Values of volume per atom and minimum direct gap in a set of crystals that contain germanium

We calculated the volume per atom and minimum direct gap of 18 crystals that contain germanium with rev-vdW-DF2, using VASP 6.6.1, and list them in the following table.

| crystal | structure | volume per atom (Å³) | minimum direct gap (eV) |
|---|---|---|---|
| GeO2 | CdI2 type | 11.20 | 2.73 |
| MgGeSn2O6 | R3 | 12.43 | 2.12 |
| GeSnO4 | P-3m1 | 12.45 | 1.92 |
| ZnCdGe2O4 | Cm | 12.78 | 1.93 |
| Ge2H2O3 | R-3 | 13.55 | 4.51 |
| GeF2 | fluorite | 13.84 | 4.16 |
| GeSnO2 | Pmm2 | 16.14 | 0.74 |
| GeSn7O8 | Cm | 17.58 | 1.58 |
| GePbO2 | Pc | 17.75 | 2.34 |
| GaGe2SbS5 | P3m1 | 20.74 | 0.54 |
| Ge4SeS3 | Pm | 21.51 | 1.15 |
| GePbS2 | Pmc2_1 | 23.32 | 1.25 |
| Ge4TeSe3 | P4mm | 24.07 | 0.54 |
| GeSnI2F2 | R-3m | 25.10 | 2.05 |
| Ge4Te3S | Pm | 26.35 | 0.32 |
| YbGePI | R3m | 26.61 | 1.37 |
| GeBi3SbSe7 | P3m1 | 27.48 | 0.16 |
| GeSnSb2Te5 | R3m | 31.95 | 0.26 |

Crystals with a larger minimum direct gap tend to have a smaller volume per atom. Compared with GeSnO2, GeSnI2F2 has a larger minimum direct gap (2.05 eV versus 0.74 eV) and yet a larger volume per atom (25.10 Å³ versus 16.14 Å³). The mean volume per atom is 14.23 Å³ among the 8 crystals that contain oxygen and 24.10 Å³ among the rest.